**Formation energy and band gap for a set of crystals that contain indium**

We calculated the formation energy and band gap of 11 crystals that contain indium with PBE. The runs were done in Quantum ESPRESSO. The table shows the results. The column for mean atomic mass follows directly from each formula.

```json
[
  {"crystal": "AlIn (Imma)", "mean atomic mass (u)": 71, "formation energy (eV/atom)": 0.186, "band gap (eV)": 0.000},
  {"crystal": "AlIn3P2N2 (Amm2)", "mean atomic mass (u)": 58, "formation energy (eV/atom)": -0.089, "band gap (eV)": 0.000},
  {"crystal": "GaIn4As3P2 (R3m)", "mean atomic mass (u)": 82, "formation energy (eV/atom)": -0.252, "band gap (eV)": 0.000},
  {"crystal": "Ga2In3BN6 (Cm)", "mean atomic mass (u)": 48, "formation energy (eV/atom)": -0.066, "band gap (eV)": 0.391},
  {"crystal": "Al2In3P5 (Imm2)", "mean atomic mass (u)": 55, "formation energy (eV/atom)": -0.386, "band gap (eV)": 1.159},
  {"crystal": "InAg9AuBi (P3m1)", "mean atomic mass (u)": 124, "formation energy (eV/atom)": -0.001, "band gap (eV)": 0.000},
  {"crystal": "In6WO12 (R-3)", "mean atomic mass (u)": 56, "formation energy (eV/atom)": -1.676, "band gap (eV)": 1.803},
  {"crystal": "In7Au4Sb (R3m)", "mean atomic mass (u)": 143, "formation energy (eV/atom)": -0.211, "band gap (eV)": 0.000},
  {"crystal": "Sc2AlInN4 (C2/m)", "mean atomic mass (u)": 36, "formation energy (eV/atom)": -1.080, "band gap (eV)": 1.631},
  {"crystal": "Sc3AlInN5 (C2/m)", "mean atomic mass (u)": 35, "formation energy (eV/atom)": -1.256, "band gap (eV)": 1.127},
  {"crystal": "YScGaInN4 (Pmm2)", "mean atomic mass (u)": 47, "formation energy (eV/atom)": -0.772, "band gap (eV)": 1.585}
]
```

The formation energy ranges from -1.676 eV/atom for In6WO12 to 0.186 eV/atom for AlIn. Crystals with a higher formation energy mostly have a smaller band gap. Ga2In3BN6 is an exception. Its formation energy is higher than that of GaIn4As3P2 (-0.066 eV/atom against -0.252 eV/atom). But its band gap is larger: 0.391 eV against 0.000 eV. The 3 crystals that contain scandium have a mean formation energy of -1.036 eV/atom. The others have a mean of -0.312 eV/atom.